This table covers 9 titanium-doped crystals that contain oxygen. Their distance to the site's neighbours and change in volume per atom come from r2SCAN calculations run in the unnamed plane-wave code.

\begin{tabular}{lrrrr}
\hline
crystal & crystal structure & defect & mean distance to neighbours (Å) & change in volume (\%) \\
\hline
Fe2O3 & R-3c & Ti-doped, cell of 40 atoms & 1.981 & 12.60 \\
ScAl2InO6 & R3 & Ti-doped, cell of 40 atoms & 2.033 & 2.01 \\
BiFeO3 & R3c & Ti-doped, cell of 30 atoms & 1.991 & 0.75 \\
SrMoO4 & I4\_1/a & Ti-doped, cell of 24 atoms & 1.836 & 0.50 \\
La2O3 & P-3m1 & Ti-doped, cell of 45 atoms & 2.542 & -0.47 \\
ZrO2 & Pca2\_1 & Ti-doped, cell of 48 atoms & 2.113 & -0.47 \\
Mg2SiSnO6 & R3 & Ti-doped, cell of 40 atoms & 1.978 & -1.20 \\
MgBi2O6 & P4\_2/mnm & Ti-doped, cell of 36 atoms & 1.983 & -1.80 \\
LaCO & C2/m & Ti-doped, cell of 24 atoms & 1.983 & -6.73 \\
\hline
\end{tabular}

At 2.542 Å, the distance to the site's neighbours of Ti-doped La2O3 is the largest in the set, and at 1.836 Å, that of Ti-doped SrMoO4 is the smallest. In this table, the distance to the site's neighbours and the change in volume per atom show no clear relation.